This table collects calculated formation energy, volume per atom and maximum atomic spin moment for 9 crystals that contain vanadium. The method throughout is r2SCAN+rVV10, and the program is the unnamed code. The mean atomic mass is not a result of the calculations. It follows directly from the chemical formula.

```
crystal           formation energy (eV/atom)  mean atomic mass (u)  volume per atom (Å³)  max. spin moment of an atom (μB)
ZrVO4 (Pc)                            -3.209                 34.36                10.638                              0.84
V2MnCdO7 (C2)                         -2.325                 34.66                13.027                              4.01
Ti2VWO8 (Cmmm)                        -2.919                 38.21                10.586                              1.67
Zr2VWO8 (Cmmm)                        -3.038                 45.44                11.952                              1.91
Ti2VSe2S4 (P3m1)                      -1.326                 48.10                19.619                              1.17
V3Ga3As8 (P-6)                         0.025                 68.67                23.239                              0.60
V2CrRh5 (Amm2)                        -0.341                 83.55                13.309                              2.75
VTe2 (P6_3/mmc)                       -0.409                102.05                26.183                              1.27
VW3Te4Se4 (P3m1)                      -0.390                119.06                23.098                              1.02
```

As a rule, crystals with a larger volume per atom also have a higher formation energy, though the tendency is not strict. VTe2 and V2CrRh5 show an exception. The volume per atom is larger for VTe2 (26.183 Å³, against 13.309 Å³ for V2CrRh5), yet the formation energy of VTe2 is lower: -0.409 eV/atom against -0.341 eV/atom. Averaged over the 4 crystals that contain oxygen, the formation energy is -2.873 eV/atom, compared with -0.488 eV/atom for the rest. Of the crystals listed, V3Ga3As8 has the highest formation energy, at 0.025 eV/atom, and ZrVO4 has the lowest formation energy, at -3.209 eV/atom.